We calculated the band gaps of 8 crystals of space group R-3m that contain selenium. The method was TPSS, and the program was VASP. The results are in the table. The crystal structures had been relaxed with PBEsol before these calculations. No calculation was needed for the mean atomic mass. The formula fixed it.

```
crystal      band gap (eV)  mean atomic mass (u)
CdPbSe2              0.488                119.39
GeSb2Te2Se2          0.000                104.18
GeBi2Te2Se2          0.000                129.10
MgCdSe2              0.860                 73.66
Ni3Pb2Se2            0.000                106.92
YbPbSe2              1.327                134.55
Cd4TeSe3             0.000                101.77
Pb4TeSe3             0.413                149.16
```

The mean band gap was 0.103 eV for the 4 crystals that contain tellurium. It was 0.669 eV for all other crystals. No clear pattern connected mean atomic mass with band gap among these crystals.